Density and lattice parameter a of crystals with the wurtzite structure

For this table we took 11 crystals with the wurtzite structure and ran r2SCAN+D4 calculations in VASP to get their density and lattice parameter a. We did not compute the mean atomic mass. We just read it off the chemical formula.

```json
[
  {"crystal": "InSb", "density (g/cm³)": 5.639, "mean atomic mass (u)": 118.3, "a (Å)": 4.606},
  {"crystal": "CdSe", "density (g/cm³)": 5.555, "mean atomic mass (u)": 95.7, "a (Å)": 4.326},
  {"crystal": "GaSb", "density (g/cm³)": 5.587, "mean atomic mass (u)": 95.7, "a (Å)": 4.303},
  {"crystal": "CdS", "density (g/cm³)": 4.763, "mean atomic mass (u)": 72.2, "a (Å)": 4.152},
  {"crystal": "AlAs", "density (g/cm³)": 3.736, "mean atomic mass (u)": 51.0, "a (Å)": 3.991},
  {"crystal": "GaAs", "density (g/cm³)": 5.340, "mean atomic mass (u)": 72.3, "a (Å)": 3.978},
  {"crystal": "LiCl", "density (g/cm³)": 1.745, "mean atomic mass (u)": 21.2, "a (Å)": 3.879},
  {"crystal": "AlP", "density (g/cm³)": 2.370, "mean atomic mass (u)": 29.0, "a (Å)": 3.850},
  {"crystal": "GaP", "density (g/cm³)": 4.178, "mean atomic mass (u)": 50.3, "a (Å)": 3.827},
  {"crystal": "InN", "density (g/cm³)": 6.892, "mean atomic mass (u)": 64.4, "a (Å)": 3.542},
  {"crystal": "GaN", "density (g/cm³)": 6.140, "mean atomic mass (u)": 41.9, "a (Å)": 3.179}
]
```

The largest lattice parameter a in the table belonged to InSb (4.606 Å), and the smallest lattice parameter a belonged to GaN (3.179 Å). We saw mean atomic mass follow lattice parameter a in the main, so that a larger lattice parameter a usually went with a higher mean atomic mass. An exception we marked was LiCl. Its lattice parameter a of 3.879 Å was larger than the 3.542 Å of InN, but its mean atomic mass of 21.2 u came out lower than the 64.4 u of InN. Down the group, GaN 3.179 Å, GaP 3.827 Å, GaAs 3.978 Å, GaSb 4.303 Å, each step gave a greater value of lattice parameter a than the one before.